The table below lists the density, elastic constant C11 and elastic constant C13 of 12 crystals of space group R-3, all calculated with PBEsol in the unnamed code.

\begin{tabular}{lrrr}
\hline
crystal & density (g/cm³) & C11 (GPa) & C13 (GPa) \\
\hline
GaInF6 & 4.66 & 56.95 & 24.9 \\
MnCoF6 & 3.92 & 66.45 & 26.7 \\
MgTiSe3 & 4.74 & 102.58 & 45.9 \\
MgGeS3 & 3.41 & 135.69 & 44.5 \\
GaInS3 & 4.69 & 138.69 & 53.5 \\
Pt2Bi3Sb & 12.82 & 143.04 & 80.2 \\
Si & 2.63 & 178.06 & 44.4 \\
SnPb3O6 & 9.63 & 190.45 & 56.7 \\
La2MnCoO6 & 7.17 & 246.00 & 127.6 \\
In2O3 & 6.84 & 265.73 & 73.5 \\
Zr3CN & 6.83 & 324.22 & 120.6 \\
Ga2O3 & 6.12 & 368.75 & 85.2 \\
\hline
\end{tabular}

There is a rough trend that the density is higher where the elastic constant C13 is higher. Zr3CN and SnPb3O6 go the other way. Although the elastic constant C13 of Zr3CN (120.6 GPa) is higher than that of SnPb3O6 (56.7 GPa), the density of Zr3CN (6.83 g/cm³) is lower than that of SnPb3O6 (9.63 g/cm³). The highest density in the table belongs to Pt2Bi3Sb (12.82 g/cm³), the lowest density to Si (2.63 g/cm³).